### Table of mean nearest-neighbour distance and density, crystals that contain oxygen

The table gives mean nearest-neighbour distance and density of 12 crystals that contain oxygen. These are calculated values, obtained with PET-OMat-S+D3(BJ) in UPET 0.3.1. Unlike the other columns, mean atomic mass is not a calculated value. It is set by the formula.

```
crystal     structure  mean nearest-neighbour distance (Å)  mean atomic mass (u)  density (g/cm³)
InHO2            Pa-3                                1.462                    37             6.37
NaNO2            Imm2                                1.567                    17             2.17
AlPO4          P3_121                                1.573                    20             2.61
KSi2BO6    P2_12_12_1                                1.656                    20             2.72
SiO2        CdI2 type                                1.802                    20             3.57
Ti3GeO8            Cm                                1.913                    29             4.19
Zr3SnO8            Cm                                2.008                    43             4.87
HfSnO4           Cmmm                                2.084                    60             7.99
BaSrHf2O6      P4/mmm                                2.236                    68             7.89
Gd2O3           P-3m1                                2.311                    72             8.53
La2O3           P-3m1                                2.429                    65             6.68
Sb2IBrO2         P4mm                                2.580                    80             6.31
```

Crystals with a higher mean atomic mass mostly have a higher density as well. Sb2IBrO2 and HfSnO4 go against this. Sb2IBrO2 has the higher mean atomic mass (80 u against 60 u), yet its density is lower: 6.31 g/cm³ against 7.99 g/cm³. Sb2IBrO2 has the heavier atoms but is still the less dense of the two. Its atoms take up more room: 21.168 Å³ per atom against 12.503 Å³ for HfSnO4. Density is mean atomic mass over volume per atom, so this accounts for the difference. Gd2O3 has the highest density in the table, at 8.53 g/cm³. NaNO2 has the lowest, at 2.17 g/cm³.